We calculated the c-axis Drude plasma energy, volume per atom, basal-plane phonon-limited resistivity at 300 K and electron–phonon coupling constant of 8 crystals that contain gallium with PBEsol in the unnamed plane-wave code and give the results in the table.

```
crystal,structure,c-axis Drude plasma energy (eV),volume per atom (Å³),basal-plane phonon-limited resistivity at 300 K (μΩ cm),electron–phonon coupling λ
LaGaRu,P4/nmm,2.58,22.075,52.1,0.31
SrGa4,I4/mmm,2.99,20.527,14.3,0.33
Ga2AsP,R-3m,7.91,17.547,24.0,1.20
ZrGa3,I4/mmm,4.81,16.848,12.8,0.28
Nb2GaC,R-3m,4.90,14.307,24.0,0.59
Ga2Cu3Ag,P3m1,7.82,13.706,7.2,0.43
Ga3Ni2,P-3m1,4.61,13.499,6.4,0.18
AlGaNi2,P4/mmm,6.88,11.784,7.3,0.35
```

Of the crystals in the table, Ga2AsP has the largest electron–phonon coupling constant, 1.20, and Ga3Ni2 the smallest, 0.18. In most cases a crystal whose c-axis Drude plasma energy is higher than another's also has an electron–phonon coupling constant that is larger. This does not hold for ZrGa3 against SrGa4. With 4.81 eV its c-axis Drude plasma energy is higher than the 2.99 eV of SrGa4, but its electron–phonon coupling constant is smaller: 0.28 compared with 0.33. For Ga2AsP the c-axis Drude plasma energy is 7.91 eV and the electron–phonon coupling constant 1.20. For Ga2Cu3Ag the c-axis Drude plasma energy is about the same, 7.82 eV, but the electron–phonon coupling constant is 0.43.